**Calculated net spin moment per atom and density of states near the Fermi level of crystals that contain manganese**

For 8 crystals that contain manganese, the net spin moment per atom and density of states near the Fermi level were calculated with VASP 6.6.1 at the PBEsol level. The results are given in the table. All structures had been relaxed previously, using PBE. The mean atomic mass was determined from the formula of each crystal, not from the calculations.

```
crystal,net moment per atom (μB),DOS within 0.2 eV of the Fermi level (states/eV per atom),mean atomic mass (u)
Mn3CoSi4 (R3),0.212,0.696,42.01
MnFeCoNi (Amm2),2.124,0.954,57.10
MnFeCo3Ni3 (P4mm),1.522,1.103,57.96
MnAlNiPd (P4mm),1.062,0.541,61.76
Mn3FeGe4 (R3),0.896,0.552,63.90
Mn6SnBi (P-6m2),1.306,0.879,82.16
MnCo2RuSn2 (P-3m1),0.873,0.465,85.22
Mn2Pt3Ir3B2 (P4mm),0.980,0.495,129.34
```

- Where the net spin moment per atom is larger, the density of states near the Fermi level is mostly higher too.
- Not every pair fits. For Mn2Pt3Ir3B2 the net spin moment per atom is 0.980 μB and the density of states near the Fermi level is 0.495 states/eV per atom. For Mn3CoSi4 they are 0.212 μB and 0.696 states/eV per atom. The density of states near the Fermi level of Mn2Pt3Ir3B2 is lower, although its net spin moment per atom is larger.
- Averaged over the 3 crystals that contain nickel, the net spin moment per atom is 1.569 μB. For the remaining crystals, the average is 0.853 μB.
- Among the crystals listed, the net spin moment per atom is largest for MnFeCoNi, at 2.124 μB, and smallest for Mn3CoSi4, at 0.212 μB.